### The density of states near the Fermi level and work function of films with (001) faces

Calculations with r2SCAN, carried out in VASP 6.6.1, provide the density of states near the Fermi level and work function of the 15 films with (001) faces listed in the table below.

```
crystal        crystal structure    film  DOS within 0.2 eV of the Fermi level (states/eV per atom)  work function (eV)
MgCu4P2(001)            P4_2/mnm   3.7 Å                                                       0.17               4.184
CuAg(001)                 P4/nmm   7.2 Å                                                       0.28               4.202
HfTi4N4(001)                I4/m   8.4 Å                                                       0.45               2.764
RuO2(001)                 rutile   7.7 Å                                                       0.48               4.407
ThBiSe(001)               P4/nmm   8.7 Å                                                       0.51               3.263
GaP(001)               rock salt   7.6 Å                                                       0.51               5.096
YGe3(001)                   Cmcm   5.8 Å                                                       0.56               4.102
Al2CoNi(001)                P2_1   9.1 Å                                                       0.57               4.453
FeNi(001)                   Pmma  12.9 Å                                                       0.60               4.573
LaRhSi(001)                P2_13   9.5 Å                                                       0.71               3.176
ScC(001)               rock salt   9.3 Å                                                       0.77               4.182
ThPd(001)                   Pnma  14.5 Å                                                       0.89               3.023
FeCo4Ni4(001)             I4/mmm   6.9 Å                                                       1.03               4.616
Rh(001)                      fcc   9.4 Å                                                       1.47               5.106
Y(001)                       fcc   5.0 Å                                                       3.27               2.577
```

For the crystals considered here, the work function and the density of states near the Fermi level vary largely independently of each other.